Table of substitution energy and density of states near the Fermi level for chlorine-doped crystals

This table covers 15 chlorine-doped crystals. Its columns hold the substitution energy and density of states near the Fermi level, which we obtain from PBE+D3(BJ) calculations in GPAW 26.7.0.

| crystal | crystal structure | defect | substitution energy (eV) | DOS within 0.4 eV of the Fermi level (states/eV per atom) |
|---|---|---|---|---|
| TiSeS | P3m1 | Cl-doped, cell of 36 atoms | −0.866 | 0.311 |
| VMoS4 | P-6m2 | Cl-doped, cell of 24 atoms | 0.620 | 0.414 |
| Pt4Te3Se5 | P3m1 | Cl-doped, cell of 36 atoms | 0.388 | 0.349 |
| VInP2I2 | P-6m2 | Cl-doped, cell of 24 atoms | −0.546 | 0.506 |
| HfTe2 | CdI2 type | Cl-doped, cell of 27 atoms | −1.025 | 0.301 |
| TiPd2Te4Se2 | P3m1 | Cl-doped, cell of 36 atoms | −0.772 | 0.541 |
| HfTeSe | P3m1 | Cl-doped, cell of 27 atoms | −0.338 | 0.249 |
| TaS2 | CdI2 type | Cl-doped, cell of 27 atoms | −0.540 | 0.339 |
| ReSnS4 | P-6m2 | Cl-doped, cell of 24 atoms | 1.214 | 0.465 |
| NbInTe2Se2 | P2/m | Cl-doped, cell of 24 atoms | −1.143 | 0.418 |
| PtSeS | P3m1 | Cl-doped, cell of 27 atoms | 0.562 | 0.260 |
| HfTeS | P-6m2 | Cl-doped, cell of 24 atoms | −0.405 | 0.590 |
| TaNbSe2S2 | P3m1 | Cl-doped, cell of 24 atoms | −0.434 | 0.570 |
| SnTeS | P3m1 | Cl-doped, cell of 24 atoms | −0.326 | 0.481 |
| Ti3Te4Se2 | P3m1 | Cl-doped, cell of 36 atoms | −0.497 | 0.499 |

Across the table, the density of states near the Fermi level and the substitution energy vary without a clear pattern between them. The density of states near the Fermi level ranges from 0.249 states/eV per atom for Cl-doped HfTeSe to 0.590 states/eV per atom for Cl-doped HfTeS. The density of states near the Fermi level hardly separates Cl-doped VMoS4 (0.414 states/eV per atom) from Cl-doped NbInTe2Se2 (0.418 states/eV per atom), but the substitution energy does, with 0.620 eV against −1.143 eV. These are neutral defects. Their energies use the pure elements as the reservoir for exchanged atoms.